Here are the calculated ionisation energy, electron affinity and minimum direct gap for 8 single layers, obtained with HSE06 in VASP 6.6.1. Before these calculations, the structures were relaxed with PBE, a different method.

| crystal | ionisation energy (eV) | electron affinity (eV) | minimum direct gap (eV) |
|---|---|---|---|
| ZrHf2SeS5 | 6.68 | 4.9 | 1.9 |
| CaO | 4.80 | 1.2 | 3.6 |
| CaCdCl4 | 9.01 | 3.5 | 5.6 |
| Hf2SeS3 | 6.58 | 4.9 | 1.8 |
| GaAgBr4 | 7.11 | 4.5 | 2.7 |
| ScCl3 | 9.16 | 3.7 | 5.5 |
| Zr3HfS8 | 7.04 | 5.0 | 2.0 |
| ZrHfTiSe6 | 5.87 | 5.0 | 1.4 |

On the whole, the minimum direct gap is smaller where the electron affinity is larger. Not every pair follows the tendency. Zr3HfS8 has a larger electron affinity than Hf2SeS3 (5.0 eV against 4.9 eV), yet its minimum direct gap of 2.0 eV is larger than the 1.8 eV of Hf2SeS3. The 4 crystals that contain hafnium have a mean minimum direct gap of 1.8 eV. For the others the mean is 4.3 eV.